**Lattice parameter c, minimum optical phonon frequency, Poisson's ratio and c-axis thermal expansion coefficient at 300 K of crystals of the NiAs type**

Here we look at 15 crystals of the NiAs type. Their lattice parameter c, minimum optical phonon frequency, Poisson's ratio and c-axis thermal expansion coefficient at 300 K, given in the table, come from calculations with PET-OMAD-S carried out in UPET.

```
crystal,c (Å),min. optical phonon at Γ (cm⁻¹),Poisson's ratio,c-axis thermal expansion coefficient at 300 K (×10⁻⁶/K)
CdS,6.37,61.50,0.41,28
PtBi,5.49,63.02,0.37,-6
TiS,6.41,238.32,0.19,0
PtSn,5.44,79.42,0.34,4
CdSe,6.56,63.13,0.42,35
CoSb,5.12,156.53,0.28,16
TiO,5.75,236.14,0.20,-3
NiTe,5.19,108.02,0.35,24
VAs,6.52,189.31,0.23,0
AlAg,8.83,48.37,0.37,5
AlRu,7.83,89.10,0.36,11
RhTe,5.60,83.34,0.37,9
BaO,6.57,81.20,0.33,15
GaAs,6.28,87.93,0.43,30
PdSb,5.58,89.35,0.38,20
```

Of all the crystals in the table, GaAs has the highest Poisson's ratio, 0.43, and TiS the lowest, 0.19. There is a general tendency for the Poisson's ratio to be lower in crystals whose minimum optical phonon frequency is higher, even if not every pair follows it. One exception is GaAs compared with PtBi. Its minimum optical phonon frequency of 87.93 cm⁻¹ exceeds the 63.02 cm⁻¹ of PtBi, while its Poisson's ratio of 0.43 is higher than the 0.37 of PtBi.